Unnamed-code calculations with PBEsol gave the formation energy, minimum optical phonon frequency, density and static permittivity of the 9 crystals that contain copper in the table.

```
crystal,formation energy (eV/atom),min. optical phonon at Γ (cm⁻¹),density (g/cm³),static relative permittivity
Y2InCu3O6 (C2/m),-1.9688,24.5,5.47,10.85
CuCSN (P6_3mc),0.1623,29.5,3.04,5.66
Y2ScCu3O6 (C2/m),-2.4018,33.0,4.97,12.10
LiCuIBr (P3m1),-0.9309,38.0,4.46,6.24
ScAlCu2SeS3 (P1),-0.9497,63.0,3.94,11.58
AlGa2Cu3O6 (C2/m),-1.6180,87.8,5.93,10.23
CuBS2 (I-42d),-0.4290,103.2,4.18,9.72
GaCuO2 (R-3m),-1.3770,130.5,6.30,10.54
CuScO2 (R-3m),-2.4143,133.7,4.65,13.62
```

Of all entries, CuScO2 reaches the highest static permittivity, 13.62, while CuCSN has the lowest static permittivity, 5.66. Crystals with a higher static permittivity tend to have a lower formation energy. Not every pair fits. Although the static permittivity of ScAlCu2SeS3 is higher than that of AlGa2Cu3O6 (11.58, 10.23), its formation energy, -0.9497 eV/atom, is higher than the -1.6180 eV/atom of AlGa2Cu3O6. Crystals that contain scandium (3 in the table) average 12.43 in static permittivity, while the others average 8.87.